For 10 point defects in crystals that contain aluminium I calculated the defect formation energy and maximum shift of a host atom with PBEsol, running the calculations in the unnamed code. The table lists the results.

| crystal | crystal structure | defect | defect formation energy (eV) | max. shift of a host atom (Å) |
|---|---|---|---|---|
| Sc2AlIn2N5 | R3m | H interstitial, cell of 41 atoms | 1.89 | 0.35 |
| Hf2AlPt2Sb | I-42d | Sb-on-Al antisite, cell of 24 atoms | 1.81 | 0.07 |
| Al2In5P7 | R3m | Cu interstitial, cell of 43 atoms | 1.58 | 0.11 |
| Al4Ga3AsP6 | R3m | Al-on-Ga antisite (next to 1 As and 3 P), cell of 42 atoms | -0.31 | 0.01 |
| ScAlIn3N5 | R3m | N vacancy (site 1 of 5), cell of 29 atoms | 4.23 | 0.05 |
| GaAlN2 | P3m1 | N vacancy (site 6 of 6), cell of 47 atoms | 3.89 | 0.08 |
| AlGaInSb3 | Imm2 | Ga-on-In antisite, cell of 30 atoms | -0.11 | 0.14 |
| AlGaBi2 | P3m1 | Al interstitial, cell of 37 atoms | 1.13 | 0.11 |
| Al5GaAs3P3 | P3m1 | As-on-P antisite (site 3 of 3), cell of 48 atoms | 0.27 | 0.06 |
| RbKAl2F8 | Cmmm | F vacancy (site 3 of 3), cell of 23 atoms | 6.72 | 0.07 |

Knowing the maximum shift of a host atom of a crystal in this table tells little about its defect formation energy. I find the largest maximum shift of a host atom for the H interstitial in Sc2AlIn2N5 (0.35 Å) and the smallest maximum shift of a host atom for the Al-on-Ga antisite in Al4Ga3AsP6 (0.01 Å).